What follows is a table of band gaps for 9 crystals of space group R3, computed with r2SCAN+rVV10 in VASP 6.6.1. For the structures themselves, a prior relaxation with r2SCAN+D3(BJ) was used. Keep in mind that the mean atomic mass is simply worked out from the formula.

```
crystal     band gap (eV)  mean atomic mass (u)
VSb2S6               0.00                 54.09
VP2S6                0.00                 33.92
TiSn2Se3S3           0.27                 68.71
SnBiPS6              0.81                 61.22
Sn3Se4S2             1.13                 81.79
VS6N2                0.00                 30.15
Zn2SiGeSe6           0.57                 70.53
SbAsI6               2.14                119.76
SnPbI6               0.93                135.91
```

Averaged over the 3 crystals that contain vanadium, the band gap is 0.00 eV, compared with 0.97 eV for the rest. There is a tendency for mean atomic mass and band gap to rise together: where the mean atomic mass is higher, the band gap is usually larger too. An exception shows up with TiSn2Se3S3, whose mean atomic mass of 68.71 u is higher than that of SnBiPS6 (61.22 u). Its band gap, 0.27 eV, is nonetheless smaller than the 0.81 eV of SnBiPS6.